We look at 14 crystals that contain indium. The table gives their volume per atom and minimum optical phonon frequency. The values were calculated in MACE 0.3.16 with MACE-MPA-0.

| crystal | volume per atom (Å³) | min. optical phonon at Γ (cm⁻¹) |
|---|---|---|
| Sc2InN3 (Immm) | 11.9 | 131 |
| Li2InPd (F-43m) | 16.6 | 130 |
| InCoAgPd3 (P3m1) | 16.1 | 71 |
| AlIn5N6 (Pmm2) | 15.1 | 64 |
| Al3In2CuO8 (Cm) | 11.4 | 59 |
| InAuO2 (P6_3/mmc) | 15.6 | 44 |
| GaIn2Te3 (C2/m) | 29.4 | 36 |
| In2Cd3SiO8 (Cm) | 13.6 | 32 |
| InPd2Sb (Pmma) | 20.9 | 15 |
| ScInSeO2 (P2/m) | 17.5 | -31 |
| La2InBiO6 (P-6m2) | 17.1 | -36 |
| Ca2In2O5 (Ima2) | 14.7 | -40 |
| Ga2In2SiO8 (C2/m) | 12.5 | -142 |
| ZnIn2GeO6 (I4/m) | 11.5 | -275 |

The minimum optical phonon frequency ranges from -275 cm⁻¹ for ZnIn2GeO6 to 131 cm⁻¹ for Sc2InN3. In this table, knowing the minimum optical phonon frequency does not tell us much about the volume per atom. Now group the crystals. Those that contain oxygen number 8. Their minimum optical phonon frequency averages -49 cm⁻¹, against 74 cm⁻¹ for the others. Look at the signs in the table. A negative frequency here is really an imaginary one. An imaginary frequency means that the structure is not stable in this form. Keep in mind that calculations of this kind cannot tell us whether every crystal here can be made. Some are known only on paper.